## Summary of mean nearest-neighbour distance and minimum direct gap for films with (110) faces

For 14 films with (110) faces, the mean nearest-neighbour distance and minimum direct gap were calculated with AM05, using SIESTA 5.4.2, and are summarised in the table.

| crystal | crystal structure | film | mean nearest-neighbour distance (Å) | minimum direct gap (eV) |
|---|---|---|---|---|
| YSc2N3(110) | I4/mmm | 4.6 Å | 2.156 | 0.259 |
| InN(110) | zinc blende | 8.9 Å | 2.137 | 0.592 |
| YInP2(110) | – | 8 Å, Y at the surface | 2.617 | 0.649 |
| ZnSnSb2(110) | I-42d | 8.8 Å | 2.698 | 0.662 |
| BaO(110) | rock salt | 5.9 Å | 2.664 | 0.985 |
| GaAs(110) | zinc blende | 10.0 Å | 2.459 | 1.155 |
| CsTlI2(110) | – | 11 Å, Tl at the surface | 3.522 | 2.816 |
| HfO2(110) | I4_1/amd | 7.1 Å | 1.980 | 3.528 |
| CsKI2(110) | – | 11 Å, K at the surface | 3.573 | 3.610 |
| CsRbI2(110) | – | 11 Å, Rb at the surface | 3.653 | 3.689 |
| CsI(110) | – | 11 Å, Cs at the surface | 3.743 | 3.891 |
| NaBr(110) | rock salt | 4.2 Å | 2.811 | 4.386 |
| MgF2(110) | rutile | 13.1 Å | 1.983 | 5.799 |
| Li2ClF(110) | P4/mmm | 21.2 Å | 2.147 | 6.578 |

Values of the minimum direct gap range from 0.259 eV for YSc2N3(110) to 6.578 eV for Li2ClF(110). For the crystals listed, the minimum direct gap shows no clear dependence on the mean nearest-neighbour distance. Nearly equal values of the mean nearest-neighbour distance are found for YSc2N3(110) and Li2ClF(110) (2.156 Å, 2.147 Å), but the minimum direct gap is clearly different (0.259 eV against 6.578 eV).